## Computed density and band gap for crystals of four elements

I calculated the density and band gap of 15 crystals of four elements with r2SCAN, running VASP, and set out the values in the table below.

| crystal | structure | density (g/cm³) | band gap (eV) |
|---|---|---|---|
| YAlIn2O6 | R3 | 6.085 | 2.98 |
| Cs2NbSbO6 | Fm-3m | 6.857 | 1.76 |
| Cs2KAlI6 | Fm-3m | 3.991 | 2.28 |
| ScAl2GaN4 | P3m1 | 4.005 | 3.29 |
| TiTaNbMo3 | Cmm2 | 10.261 | 0.00 |
| ZrHf2NbO8 | C2/m | 7.468 | 0.00 |
| LiZr2AlO6 | Pmm2 | 4.043 | 2.79 |
| ZnCd2SeS2 | Imm2 | 4.909 | 1.58 |
| HfTi2MoN2 | Imm2 | 8.409 | 0.00 |
| LaYRh2As2 | Imm2 | 7.697 | 0.00 |
| Rb2NaRhF6 | Fm-3m | 4.507 | 2.56 |
| AlInB2N4 | P3m1 | 4.891 | 1.26 |
| TaNbSi3C5 | P3m1 | 5.857 | 0.00 |
| NbInCS | R3m | 5.718 | 0.77 |
| Ge3SnTe2S2 | P4/mmm | 5.455 | 0.00 |

Among the crystals that contain aluminium, of which there are 5, the band gap averages 2.52 eV, while among the rest it averages 0.67 eV. I find that density and band gap tend to move in opposite directions: where the density is higher, the band gap is usually smaller. A counterexample: YAlIn2O6 (density 6.085 g/cm³, band gap 2.98 eV) and AlInB2N4 (density 4.891 g/cm³, band gap 1.26 eV). The density of YAlIn2O6 is higher, yet its band gap is larger. I find another exception in Cs2NbSbO6 and Ge3SnTe2S2. With a density of 6.857 g/cm³, Cs2NbSbO6 exceeds Ge3SnTe2S2 (5.455 g/cm³), but the band gap of Cs2NbSbO6, 1.76 eV, is larger than the 0.00 eV found for Ge3SnTe2S2.